Calculated band gaps for crystals that contain indium

Calculated band gaps for 13 crystals that contain indium (LAK, VASP). Before these runs the structures were relaxed with a different method, r2SCAN. Mean atomic mass comes straight from the formula, not from the calculations.

```
crystal,structure,band gap (eV),mean atomic mass (u)
Lu3InPt3Sn2,Amm2,0.00,162.5
In3Sb2N,P3m1,0.00,100.3
In2SnTe4,I-4m2,0.00,122.7
InPd6BBi,P-6,0.00,108.1
LiIn,CsCl type,0.00,60.9
ZrTiInC,P-6m2,0.00,66.5
GaInN2,I-42d,1.12,53.1
MgInAsSe,R3m,1.41,73.3
GaInN2,R-3m,1.51,53.1
In6Br5Cl,C2/m,1.55,93.7
ScAlIn2N4,I-4m2,1.67,44.7
ScInN2,C2/m,2.08,46.9
ZnIn2S4,Aem2,2.29,60.5
```

Where the mean atomic mass is higher, the band gap tends to be smaller. Compare In6Br5Cl with LiIn: In6Br5Cl has the higher mean atomic mass (93.7 u against 60.9 u) but the larger band gap (1.55 eV against 0.00 eV). A further case: mean atomic mass is 60.5 u for ZnIn2S4 and 44.7 u for ScAlIn2N4, so ZnIn2S4 has the higher mean atomic mass. Even so, the band gap of ZnIn2S4 (2.29 eV) is larger than that of ScAlIn2N4 (1.67 eV).